You'll find 9 films that contain platinum listed below together with their density of states near the Fermi level and work function, each calculated with LDA using VASP. For the geometries, I used structures that had been relaxed with PBE beforehand.

| crystal | crystal structure | film | DOS within 0.2 eV of the Fermi level (states/eV per atom) | work function (eV) |
|---|---|---|---|---|
| VPt2(010) | Immm | 3.8 Å | 2.01 | 5.86 |
| VPt3(111) | Cu3Au type | 6.8 Å | 1.30 | 5.60 |
| Fe2CoPt(010) | Immm | 6.4 Å | 1.17 | 5.38 |
| CuPt(110) | P4/mmm | 5.9 Å | 1.06 | 5.64 |
| TiPtSi2(100) | Pmn2_1 | 7.1 Å | 0.64 | 4.07 |
| HfPtSi2(010) | Pmc2_1 | 13.6 Å | 0.59 | 3.67 |
| AlPt(001) | P2_13 | 4.9 Å | 0.53 | 4.99 |
| PdPtSi2(010) | Pmc2_1 | 12.2 Å | 0.45 | 5.08 |
| NiPtSiGe(110) | P4mm | 4.8 Å | 0.28 | 5.07 |

The density of states near the Fermi level is highest for VPt2(010), at 2.01 states/eV per atom, and lowest for NiPtSiGe(110), at 0.28 states/eV per atom. On the whole, crystals with a larger work function also have a higher density of states near the Fermi level, though not without exceptions. PdPtSi2(010) goes against this: its work function is larger than that of TiPtSi2(100) (5.08 eV against 4.07 eV), yet its density of states near the Fermi level is lower (0.45 states/eV per atom against 0.64 states/eV per atom). Comparing NiPtSiGe(110) with HfPtSi2(010) turns up another exception. The work function of NiPtSiGe(110) is larger at 5.07 eV, against 3.67 eV for HfPtSi2(010), whereas its density of states near the Fermi level is lower, at 0.28 states/eV per atom against 0.59 states/eV per atom. The mean density of states near the Fermi level is 0.49 states/eV per atom for the 4 crystals that contain silicon and 1.21 states/eV per atom for all the others.